Listed here are 8 crystals of space group P-42m together with their mean nearest-neighbour distance and lattice parameter c, each obtained from a Stillinger-Weber calculation in LAMMPS.

```
crystal     mean nearest-neighbour distance (Å)  c (Å)
ZnCdHg2Te4                                2.715  6.395
Zn2CdHgTe4                                2.692  6.299
Cd4Te2SeS                                 2.633  6.268
Hg4Te2SeS                                 2.629  6.244
Hg4TeSe2S                                 2.606  6.106
Cd4TeSe2S                                 2.605  6.084
Zn4Te2SeS                                 2.467  5.888
Zn2CdHgSe4                                2.510  5.873
```

Taken as a whole, the table shows a tendency for the lattice parameter c to be larger in crystals whose mean nearest-neighbour distance is larger. For Zn2CdHgSe4 (mean nearest-neighbour distance 2.510 Å, lattice parameter c 5.873 Å) and Zn4Te2SeS (mean nearest-neighbour distance 2.467 Å, lattice parameter c 5.888 Å), the tendency fails: the larger mean nearest-neighbour distance belongs to Zn2CdHgSe4, yet its lattice parameter c is smaller.